Below are the outward shift of the neighbours, maximum shift of a host atom and defect formation energy of 11 point defects in crystals that contain selenium. They come from PET-OMAD-S calculations in UPET 0.3.1.

```
crystal     crystal structure                                                       defect  mean outward shift of neighbours (Å)  max. shift of a host atom (Å)  defect formation energy (eV)
ZnCd3Se4                P-43m                                 Se vacancy, cell of 31 atoms                                 -0.30                          0.644                         2.476
Zn2Cd2SeS3               P3m1                    S vacancy (site 2 of 3), cell of 31 atoms                                 -0.27                          0.478                         2.559
Zn5Se2S3                  R3m                    S vacancy (site 2 of 3), cell of 29 atoms                                 -0.24                          0.524                         3.743
Sb2TeSe2                    –  Sb vacancy (next to 3 Se and 3 Te), sheet, cell of 34 atoms                                 -0.13                          0.303                         1.493
Zn7HgSe2S6                 Cm                   Zn vacancy (site 5 of 7), cell of 31 atoms                                 -0.12                          0.274                         3.329
Pb6SeS5                 P-3m1                    S vacancy (site 3 of 3), cell of 35 atoms                                 -0.09                          0.097                         2.107
SnPbSeS                   R3m                           S-on-Se antisite, cell of 28 atoms                                 -0.06                          0.072                        -0.022
Sb4Te5Se                    –            Te vacancy (site 2 of 3), sheet, cell of 19 atoms                                 -0.06                          0.146                         1.060
Ge6Te3SeS2                 P1             Ge-on-S antisite (site 1 of 2), cell of 24 atoms                                 -0.02                          0.095                         1.171
PdSe2                    Pa-3                                 Se vacancy, cell of 23 atoms                                  0.00                          0.180                         0.664
GeSe                      R3m                          Se-on-Ge antisite, cell of 32 atoms                                  0.08                          0.170                         0.655
```

The highest defect formation energy in the table belongs to the S vacancy in Zn5Se2S3 (3.743 eV). The lowest defect formation energy belongs to the S-on-Se antisite in SnPbSeS (-0.022 eV). In most cases, a larger outward shift of the neighbours goes with a lower defect formation energy. The S vacancy in Zn5Se2S3 and the Se vacancy in ZnCd3Se4 go against this trend. The outward shift of the neighbours of the S vacancy in Zn5Se2S3 is larger (-0.24 Å against -0.30 Å). Yet its defect formation energy is higher: 3.743 eV against 2.476 eV. The Se vacancy in PdSe2 and the S-on-Se antisite in SnPbSeS form another counterexample. The outward shift of the neighbours of the Se vacancy in PdSe2 is larger (0.00 Å against -0.06 Å), while its defect formation energy is higher (0.664 eV against -0.022 eV). On average, the defect formation energy is 3.027 eV for the 4 crystals that contain zinc. For the rest, it is 1.018 eV.

The defects are neutral, and their energies are given for exchange of atoms with the pure elements.